# The distance to the site's neighbours, substitution energy and change in volume per atom of point defects in crystals that contain tellurium

The table lists the distance to the site's neighbours, substitution energy and change in volume per atom of 8 point defects in crystals that contain tellurium, calculated with rVV10 in the unnamed plane-wave code.

```
crystal     crystal structure                      defect  mean distance to neighbours (Å)  substitution energy (eV)  change in volume (%)
GeSnBi4Te8               C2/m   P-doped, cell of 28 atoms                            2.783                      1.08                -2.220
Bi2Te2S                  R-3m   P-doped, cell of 35 atoms                            2.753                      1.37                -1.651
Sb2Te2Se                 R-3m  Si-doped, cell of 35 atoms                            2.732                      1.88                -1.479
Sb2Te3                   R-3m  Ga-doped, cell of 35 atoms                            3.041                      0.08                -1.115
SiTe2               CdI2 type  Pt-doped, cell of 27 atoms                            2.734                     -1.70                -0.682
ZrSnTe4                 P-3m1  In-doped, cell of 24 atoms                            2.992                     -0.06                -0.423
SiBi4Te7                P-3m1  Sb-doped, cell of 48 atoms                            3.203                      0.23                -0.044
W3MoTeSe7                  Cm  In-doped, cell of 24 atoms                            2.800                      3.38                 3.632
```

The substitution energy of In-doped W3MoTeSe7, 3.38 eV, is the highest in the table, and that of Pt-doped SiTe2, -1.70 eV, is the lowest. The values of distance to the site's neighbours and substitution energy in the table appear unrelated. Although the distance to the site's neighbours of Si-doped Sb2Te2Se (2.732 Å) is close to that of Pt-doped SiTe2 (2.734 Å), their substitution energy differs clearly: 1.88 eV against -1.70 eV.

Each defect is neutral, and its energy refers to exchange of atoms with the pure elements.